# Point defects in crystals that contain indium and their maximum shift of a host atom, outward shift of the neighbours and defect formation energy

This table lists maximum shift of a host atom, outward shift of the neighbours and defect formation energy for 11 point defects in crystals that contain indium, all calculated with PBEsol in VASP 6.6.1.

```
crystal      crystal structure                                                                      defect  max. shift of a host atom (Å)  mean outward shift of neighbours (Å)  defect formation energy (eV)
InFe4AgO8                I-4m2                         O vacancy (next to 1 Ag and 3 Fe), cell of 27 atoms                           0.68                                -0.212                         1.998
InAlN2                    P3m1                         N vacancy (next to 3 Al and 1 In), cell of 35 atoms                           0.34                                 0.081                         3.881
GaIn2Cu3Se6              P-4m2                           In-on-Cu antisite (site 2 of 2), cell of 24 atoms                           0.34                                 0.325                         1.500
AlGaIn2O6                   Cm                                   O vacancy (site 4 of 6), cell of 29 atoms                           0.30                                -0.298                         4.434
AlIn2N3                   P3m1                           In-on-Al antisite (site 2 of 2), cell of 36 atoms                           0.22                                 0.207                         2.231
InPd2Sb                 P4/mmm                                                Sb vacancy, cell of 31 atoms                           0.18                                 0.035                         0.732
InAlSb2                   P3m1                 In-on-Sb antisite (next to 3 Al and 1 In), cell of 36 atoms                           0.18                                -0.034                         1.694
GaInN2                    P3m1                                         Ga-on-In antisite, cell of 36 atoms                           0.17                                -0.155                        -1.365
Ga2In2As3P                Fmm2  Ga-on-In antisite, −1% biaxial strain in the (010) plane, cell of 32 atoms                           0.14                                -0.134                        -0.336
Sc2InN3                   C2/m                                         Sc-on-In antisite, cell of 24 atoms                           0.08                                -0.051                        -4.609
InSb                     I-4m2                                         Sb-on-In antisite, cell of 32 atoms                           0.04                                 0.014                         0.251
```

The O vacancy in AlGaIn2O6 has the highest defect formation energy here, 4.434 eV. At the other end is the Sc-on-In antisite in Sc2InN3, with -4.609 eV. In most cases, a crystal with a higher defect formation energy also has a larger maximum shift of a host atom. One exception is the O vacancy in AlGaIn2O6 against the O vacancy in InFe4AgO8: the O vacancy in AlGaIn2O6 has the higher defect formation energy (4.434 eV versus 1.998 eV), but its maximum shift of a host atom is smaller, 0.30 Å versus 0.68 Å. Compare the In-on-Al antisite in AlIn2N3 with the In-on-Cu antisite in GaIn2Cu3Se6 as well: the In-on-Al antisite in AlIn2N3 has a higher defect formation energy, 2.231 eV against 1.500 eV, and still its maximum shift of a host atom of 0.22 Å is smaller than the 0.34 Å we get for the In-on-Cu antisite in GaIn2Cu3Se6. Take the 4 crystals that contain aluminium: mean defect formation energy 3.060 eV. The others: mean defect formation energy -0.261 eV. The defects here are neutral, and their energies are for atoms exchanged with the pure elements.